Crystals that contain zinc: density, mean nearest-neighbour distance and minimum direct gap

For 11 crystals that contain zinc, we compute the density, mean nearest-neighbour distance and minimum direct gap with r2SCAN+D3(BJ)-ATM, using the unnamed code, and collect the results in the table below. We obtain the mean atomic mass from the formula, not from the calculations.

```
crystal,structure,density (g/cm³),mean atomic mass (u),mean nearest-neighbour distance (Å),minimum direct gap (eV)
BaZnF4,Cmc2_1,5.26,46.5,2.103,5.45
ZnS,zinc blende,4.18,48.7,2.325,2.75
Mg2ZnCd2S5,Imm2,3.64,49.9,2.430,2.56
MgZn2SeS2,P3m1,3.86,49.7,2.372,2.42
ZnSe,P4_2/mnm,5.08,72.2,2.418,2.06
CdZnS2,P-4m2,4.55,60.5,2.389,1.96
ZnSe,zinc blende,5.34,72.2,2.443,1.92
MgZn2O3,P3m1,4.80,33.8,1.963,1.78
ZnO,wurtzite,5.76,40.7,1.966,1.25
ZnCdO2,P-4m2,6.33,52.4,2.030,0.37
ZnSnAsP,R3m,5.09,72.5,2.451,0.28
```

ZnSnAsP has the largest mean nearest-neighbour distance in the table (2.451 Å), and MgZn2O3 has the smallest mean nearest-neighbour distance (1.963 Å). Most crystals follow one pattern here: the larger the mean nearest-neighbour distance, the higher the mean atomic mass. Compared with ZnCdO2, ZnS goes against the trend. It has a larger mean nearest-neighbour distance, 2.325 Å instead of 2.030 Å, and still its mean atomic mass of 48.7 u is lower than the 52.4 u of ZnCdO2.